**Survey of point defects in crystals that contain arsenic: distance to the site's neighbours, change in volume per atom and density of states near the Fermi level**

For 8 point defects in crystals that contain arsenic, the distance to the site's neighbours, change in volume per atom and density of states near the Fermi level were calculated with PBEsol, using VASP. The table collects the results.

| crystal | crystal structure | defect | mean distance to neighbours (Å) | change in volume (%) | DOS within 0.4 eV of the Fermi level (states/eV per atom) |
|---|---|---|---|---|---|
| BaFe2As2 | I4/mmm | Ca-doped, cell of 25 atoms | 3.593 | −2.28 | 0.8 |
| InAs | R-3m | 25% Sn, +0.8% biaxial strain in the (111) plane | 2.839 | 0.50 | 0.5 |
| Hg2AsI | R3m | 25% Se | 2.708 | 1.04 | 0.2 |
| BaCu2As2 | I4/mmm | Sn-doped, cell of 25 atoms | 2.618 | 1.65 | 0.4 |
| PtAs | NiAs type | 6.25% Ge | 2.582 | −0.22 | 0.5 |
| BaRu2As2 | I4/mmm | 25% Zn | 2.504 | −1.94 | 0.5 |
| In2AsN | R3m | 7.14% Sn | 2.359 | 0.66 | 0.2 |
| Li2Fe2AsP | P4mm | Cr-doped, cell of 24 atoms | 2.319 | 0.64 | 0.6 |

As a rule, though not without exceptions, a higher density of states near the Fermi level goes with a smaller change in volume per atom in this table. Cr-doped Li2Fe2AsP and PtAs with 6.25% Ge go against the tendency. With 0.6 states/eV per atom against 0.5 states/eV per atom, the density of states near the Fermi level of Cr-doped Li2Fe2AsP is higher, while its change in volume per atom, 0.64 %, is larger than that of PtAs with 6.25% Ge, −0.22 %.